Crystals that contain arsenic: density of states near the Fermi level and Fermi velocity

Calculations with PBE in FLEUR gave density of states near the Fermi level and Fermi velocity for 11 crystals that contain arsenic, as tabulated below. All structures had been relaxed with LDA before these calculations. Unlike the other columns, mean atomic mass follows from the formula alone.

| crystal | structure | DOS within 0.2 eV of the Fermi level (states/eV per atom) | mean atomic mass (u) | mean Fermi velocity (×10⁵ m/s) |
|---|---|---|---|---|
| TbAs | rock salt | 4.681 | 116.93 | 0.36 |
| GaNiAs | half-Heusler | 0.316 | 67.78 | 6.99 |
| NiGeAs | half-Heusler | 0.573 | 68.75 | 6.18 |
| ErAs | rock salt | 7.946 | 121.09 | 0.41 |
| DyAs | rock salt | 7.399 | 118.71 | 0.27 |
| Ru2AsS | Pmm2 | 0.501 | 77.28 | 3.68 |
| GaInAsN | P3m1 | 0.329 | 68.37 | 4.62 |
| Hf2AsC | R-3m | 0.350 | 110.98 | 6.14 |
| WAs | I4_1md | 0.613 | 129.38 | 4.18 |
| NiSiAs | half-Heusler | 0.574 | 53.90 | 5.82 |
| MoAs | I4_1md | 0.687 | 85.44 | 3.52 |

Fermi velocity and density of states near the Fermi level tend to move in opposite directions: where Fermi velocity is higher, density of states near the Fermi level is usually lower. An exception: NiGeAs has a Fermi velocity of 6.18 ×10⁵ m/s against 4.62 ×10⁵ m/s for GaInAsN, so the higher value, but a density of states near the Fermi level of 0.573 states/eV per atom against 0.329 states/eV per atom, which is higher. The highest Fermi velocity in the table belongs to GaNiAs at 6.99 ×10⁵ m/s, the lowest to DyAs at 0.27 ×10⁵ m/s. The 3 entries that contain nickel have an average Fermi velocity of 6.33 ×10⁵ m/s, compared with 2.90 ×10⁵ m/s for all other entries.